### Maximum zone-centre phonon frequency without LO shift, volume per atom and minimum direct gap across crystals of two elements

Listed are 11 crystals of two elements with their maximum zone-centre phonon frequency without LO shift, volume per atom and minimum direct gap, as calculated with PBEsol+D3 in SIESTA 5.4.2.

\begin{tabular}{lrrr}
\hline
crystal & max. phonon at Γ, no LO shift (cm⁻¹) & volume per atom (Å³) & minimum direct gap (eV) \\
\hline
MgO2 (Pa-3) & 897 & 9.48 & 3.9 \\
SiC (zinc blende) & 812 & 10.42 & 4.5 \\
SnO2 (rutile) & 732 & 12.45 & 0.4 \\
AlN (wurtzite) & 729 & 10.41 & 4.3 \\
AlN (rock salt) & 489 & 8.25 & 5.8 \\
ZnS (P6\_3mc) & 364 & 19.07 & 2.5 \\
CdF2 (fluorite) & 306 & 13.01 & 3.5 \\
GaAs (wurtzite) & 271 & 22.80 & 0.5 \\
BaF2 (fluorite) & 249 & 19.22 & 7.0 \\
AgI (wurtzite) & 140 & 32.27 & 1.5 \\
AgCl (rock salt) & 138 & 19.76 & 3.3 \\
\hline
\end{tabular}

Crystals with a larger volume per atom mostly have a lower maximum zone-centre phonon frequency without LO shift. An exception: the volume per atom of SiC is larger than that of AlN (rock salt) (10.42 Å³ against 8.25 Å³), whereas its maximum zone-centre phonon frequency without LO shift is higher (812 cm⁻¹ against 489 cm⁻¹). Of the crystals listed, MgO2 has the highest maximum zone-centre phonon frequency without LO shift (897 cm⁻¹) and AgCl the lowest maximum zone-centre phonon frequency without LO shift (138 cm⁻¹).